# Table of computed effective hole mass, minimum direct gap and refractive index for crystals of space group Pnma

Listed below are 8 crystals of space group Pnma together with their effective hole mass, minimum direct gap and refractive index. These quantities were computed with PBEsol, and the calculations were run in the unnamed plane-wave code.

```
crystal	hole mass (mₑ)	minimum direct gap (eV)	long-wavelength refractive index
SrF2	2.0	7.189	1.6
BaF2	2.1	7.057	1.6
GeF2	2.9	3.955	1.8
PbF2	1.7	4.462	1.9
Y3NbO7	3.1	3.065	2.2
Lu3NbO7	1.8	2.850	2.2
LaYSe3	0.4	1.669	2.9
LaLuSe3	0.4	1.651	2.9
```

Among the crystals in the table, SrF2 has the largest minimum direct gap, at 7.189 eV, and LaLuSe3 has the smallest minimum direct gap, at 1.651 eV. As a rule, though with some deviations, the crystals whose minimum direct gap is larger are those whose refractive index is lower. A counterexample is provided by PbF2 and GeF2. With a minimum direct gap of 4.462 eV, PbF2 exceeds the 3.955 eV of GeF2 in this respect, yet its refractive index is higher: 1.9, as opposed to 1.8 for GeF2.